For 10 crystals that contain molybdenum we list here the formation energy, density of states near the Fermi level and volume per atom, which were obtained from calculations with PW91, carried out in SIESTA 5.4.2.

| crystal | formation energy (eV/atom) | DOS within 0.2 eV of the Fermi level (states/eV per atom) | volume per atom (Å³) |
|---|---|---|---|
| AgMo (Pmma) | 0.492 | 0.878 | 16.581 |
| Nb2PtIrMo4 (Pm) | -0.215 | 1.165 | 16.254 |
| WMo7 (P2/m) | -0.002 | 0.643 | 15.937 |
| TiAl4Mo (Amm2) | -0.307 | 0.473 | 15.769 |
| AlMo3 (Immm) | -0.095 | 0.776 | 15.648 |
| VCo2MoP4 (P-6m2) | -0.628 | 0.476 | 13.157 |
| Ni3Mo (Pmmn) | -0.114 | 0.830 | 11.882 |
| Hf2MoCN2 (Imm2) | -1.259 | 0.392 | 11.585 |
| NbMoN2 (P-6m2) | -0.854 | 0.479 | 10.528 |
| Ti4MoCN4 (R3m) | -1.595 | 0.431 | 9.841 |

The highest density of states near the Fermi level in the table belongs to Nb2PtIrMo4 and the lowest to Hf2MoCN2, the two values being 1.165 states/eV per atom and 0.392 states/eV per atom. The density of states near the Fermi level broadly follows the formation energy, so that crystals whose formation energy is higher tend to have a density of states near the Fermi level that is higher too. The tendency does not hold everywhere. Compared with Nb2PtIrMo4, WMo7 has the higher formation energy (-0.002 eV/atom against -0.215 eV/atom) but a density of states near the Fermi level that is lower, 0.643 states/eV per atom against 1.165 states/eV per atom.